Below are formation energy and mean nearest-neighbour distance for 10 crystals of space group P2_1. These are calculated values, obtained with MACE-MPA-0+D3(BJ) in MACE.

| crystal | formation energy (eV/atom) | mean nearest-neighbour distance (Å) |
|---|---|---|
| NiRuSi2 | -0.6808 | 2.34 |
| Hf2AsBrO2 | -2.2619 | 2.27 |
| ZrHfO4 | -3.6929 | 2.09 |
| YTaO4 | -3.4058 | 2.04 |
| YNbO4 | -3.2173 | 2.04 |
| Cd3Te3O10 | -1.2727 | 1.96 |
| YAlGaN3 | -1.2639 | 1.96 |
| SiGeSn2O8 | -2.0930 | 1.88 |
| SiGeO4 | -2.3994 | 1.67 |
| CaLiSiHO4 | -2.7046 | 1.59 |

NiRuSi2 and ZrHfO4 mark the two ends of the formation energy range. The value is -0.6808 eV/atom for NiRuSi2 and -3.6929 eV/atom for ZrHfO4. No clear link between the formation energy and the mean nearest-neighbour distance is seen here.